# Results for crystals that contain bismuth: densities

Using the unnamed code at the LDA level, we obtain the densities of 18 crystals that contain bismuth, listed in the table. We take the mean atomic mass directly from the formula, not from the calculations.

| crystal | density (g/cm³) | mean atomic mass (u) |
|---|---|---|
| Au2Bi (cubic Laves) | 16.4 | 201 |
| Cs2AgBiBr6 (Fm-3m) | 5.3 | 106 |
| BiBrO (P4/nmm) | 8.5 | 102 |
| Cs3Bi2Br9 (P-3m1) | 5.2 | 110 |
| In2Bi (P6/mmm) | 9.0 | 146 |
| SnBi3 (I4/mmm) | 10.7 | 186 |
| BiSb (CsCl type) | 10.0 | 165 |
| BiSb (rock salt) | 9.0 | 165 |
| Bi2Se3 (R-3m) | 8.0 | 131 |
| NaBi (P4/mmm) | 7.3 | 116 |
| Bi2Te3 (R-3m) | 8.1 | 160 |
| BiTe (rock salt) | 8.7 | 168 |
| PtBi (NiAs type) | 15.2 | 202 |
| BiClO (P4/nmm) | 8.1 | 87 |
| TaBi (CsCl type) | 15.9 | 195 |
| RbBi (CsCl type) | 6.7 | 147 |
| Bi4Se3 (R-3m) | 8.8 | 153 |
| PdBi2 (I4/mmm) | 12.4 | 175 |

The mean atomic mass and the density tend to move together: where the mean atomic mass is higher, the density is usually higher too. A comparison of RbBi and BiBrO runs against this tendency. RbBi has the higher mean atomic mass of the two (147 u against 102 u), while its density (6.7 g/cm³) is lower than that of BiBrO (8.5 g/cm³).

Density is mean atomic mass over volume per atom. The atoms of RbBi are heavier than those of BiBrO, but they also take up more room, 36.53 Å³ against 19.82 Å³. This larger volume makes RbBi the less dense crystal. Cs3Bi2Br9 and BiClO also depart from the tendency. Cs3Bi2Br9 has the higher mean atomic mass of the two, at 110 u against 87 u, yet its density of 5.2 g/cm³ is lower than the 8.1 g/cm³ of BiClO. Here the heavier atoms of Cs3Bi2Br9 do not make it denser than BiClO. They occupy 35.01 Å³ each against 17.72 Å³, and with density defined as mean atomic mass over volume per atom, this explains why Cs3Bi2Br9 is less dense.

As a rule, LDA yields volumes a little below the measured ones and densities a little above them.